For 10 crystals that contain oxygen I calculated the band gap and formation energy with r2SCAN, using the unnamed plane-wave code, and collected the results below. The mean atomic mass column isn't a calculated result. It follows directly from the formula.

```
crystal,band gap (eV),formation energy (eV/atom),mean atomic mass (u)
Ti2NbWO8 (Cm),0.000,-2.8463,41.71
Ca3Cu2HgO6 (P2/m),0.000,-1.8189,45.33
GaBiTeO2 (I4mm),0.000,-0.8966,87.66
PtO (P4_2/mmc),0.000,-0.3975,105.54
TaTeO (Cmmm),0.000,-1.2630,108.18
Lu2VBiO8 (I-4),2.135,-2.6787,61.49
ZnCdGe2O6 (R3),2.719,-1.6811,41.90
Mg4Zn3O7 (C2/m),2.964,-2.3588,28.95
TaNbP2O10 (P4mm),3.707,-2.7410,35.41
Sc2GeO5 (C2/c),4.943,-3.1277,30.32
```

The formation energy runs from -3.1277 eV/atom for Sc2GeO5 up to -0.3975 eV/atom for PtO. Formation energy and mean atomic mass tend to move together here. The crystals with a higher formation energy mostly show a higher mean atomic mass. Mg4Zn3O7 and Ti2NbWO8 go against this. Mg4Zn3O7 has the higher formation energy of the two (-2.3588 eV/atom against -2.8463 eV/atom), yet its mean atomic mass is lower: 28.95 u against 41.71 u. The same thing happens with ZnCdGe2O6 and Lu2VBiO8. With -1.6811 eV/atom, ZnCdGe2O6 has the higher formation energy (against -2.6787 eV/atom for Lu2VBiO8), but its mean atomic mass is lower: 41.90 u against 61.49 u.